We calculated the elastic constant C12 and transverse speed of sound of 14 crystals of space group F-43m with PET-OMat-S in UPET 0.3.1. The table collects the results.

\begin{tabular}{lrr}
\hline
crystal & C12 (GPa) & transverse speed of sound (km/s) \\
\hline
ZrHfNb4 & 127.55 & 1.52 \\
GdMgIr4 & 181.53 & 1.74 \\
TaNbW2 & 182.70 & 2.09 \\
Li2AlPt & 70.85 & 2.29 \\
Li2CuSb & 45.73 & 2.34 \\
GeSnO4 & 84.63 & 2.49 \\
Li2AlPd & 56.38 & 2.59 \\
Ti2CoSi & 129.69 & 2.85 \\
Hf5SiN8 & 154.77 & 3.05 \\
Co4WMo & 134.55 & 3.22 \\
TiCo4Mo & 137.22 & 3.51 \\
Cr4AlS8 & 45.61 & 3.67 \\
Zr5SiN8 & 149.95 & 4.12 \\
SiGeO4 & 112.50 & 4.15 \\
\hline
\end{tabular}

Of all entries, TaNbW2 has the highest elastic constant C12 and Cr4AlS8 the lowest elastic constant C12, with 182.70 GPa and 45.61 GPa. In this set, the transverse speed of sound does not follow the elastic constant C12 in any clear way. For Li2CuSb and Cr4AlS8, the elastic constant C12 is almost the same (45.73 GPa, 45.61 GPa), while the transverse speed of sound differs clearly (2.34 km/s, 3.67 km/s). Crystals that contain aluminium (3 in the table) average 57.61 GPa in elastic constant C12, the others 130.98 GPa.